Films with (0001) faces and their work function, surface energy and mean nearest-neighbour distance

We report the work function, surface energy and mean nearest-neighbour distance of 12 films with (0001) faces. The values were obtained from PBEsol calculations in VASP.

| crystal | crystal structure | film | work function (eV) | surface energy (J/m²) | mean nearest-neighbour distance (Å) |
|---|---|---|---|---|---|
| Co(0001) | P6_3/mmc | 4.0 Å | 5.11 | 2.4 | 2.36 |
| FeCo2(0001) | P-3m1 | 18.2 Å | 5.16 | 2.6 | 2.45 |
| Mn3Sn(0001) | P6_3/mmc | 8.5 Å | 4.51 | 1.9 | 2.52 |
| Ni3Sn(0001) | P6_3/mmc | 6.3 Å | 4.80 | 1.7 | 2.53 |
| NbSi2(0001) | P6_222 | 4.4 Å | 4.40 | 2.4 | 2.54 |
| Mg3Au(0001) | P6_3/mmc | 12.7 Å | 3.38 | 1.0 | 2.74 |
| Li3Ag(0001) | P6_3/mmc | 7.0 Å | 3.45 | 0.7 | 2.74 |
| WPb2(0001) | P6_222 | 10.1 Å | 4.24 | 0.6 | 2.84 |
| Mg(0001) | hcp | 5.2 Å | 3.81 | 0.7 | 3.18 |
| HgSn3(0001) | P6_3/mmc | 8.2 Å | 3.86 | 0.4 | 3.18 |
| Y(0001) | hcp | 13.9 Å | 3.32 | 1.1 | 3.44 |
| La(0001) | P6_3/mmc | 20.5 Å | 3.31 | 0.8 | 3.54 |

The largest mean nearest-neighbour distance in the table belongs to La(0001), at 3.54 Å, and the smallest mean nearest-neighbour distance to Co(0001), at 2.36 Å. On the whole, the mean nearest-neighbour distance and the work function move in opposite directions, with a larger mean nearest-neighbour distance mostly matching a smaller work function. HgSn3(0001) and Mg3Au(0001) run against this tendency. HgSn3(0001) has the larger mean nearest-neighbour distance of the two (3.18 Å against 2.74 Å), yet its work function is larger (3.86 eV against 3.38 eV).